Below are the band gap and effective hole mass of 6 crystals of four elements. The values come from optB88-vdW calculations done in VASP, not from measurement. Before these calculations, the structures had been relaxed with r2SCAN. The column with the mean atomic mass needs no calculation, since the formula fixes it. Keep in mind that a calculation like this cannot tell whether each of these crystals can be made, and some are known only on paper.

```
crystal,structure,band gap (eV),hole mass (mₑ),mean atomic mass (u)
LaLuNb2S8,I-4,0.96,0.94,63
Mg2PbSe2S,Cmc2_1,2.15,1.12,74
Ti4NiPt3Ge4,R3m,0.83,0.81,94
MgZnCd2Te4,Cm,0.99,0.21,103
Zr4NiPt3Ge4,R3m,0.87,0.48,108
Hf4NiPt3Ge4,R3m,0.78,0.41,137
```

At the top of the range in effective hole mass sits Mg2PbSe2S with 1.12 mₑ, and at the bottom MgZnCd2Te4 with 0.21 mₑ. In most cases, the crystal with the higher mean atomic mass has the smaller effective hole mass. Against the tendency, the effective hole mass of Mg2PbSe2S is larger than that of LaLuNb2S8 (1.12 mₑ against 0.94 mₑ), even though Mg2PbSe2S has the higher mean atomic mass (74 u against 63 u). Down one group (Ti4NiPt3Ge4 0.81 mₑ, Zr4NiPt3Ge4 0.48 mₑ, Hf4NiPt3Ge4 0.41 mₑ), the effective hole mass decreases without exception.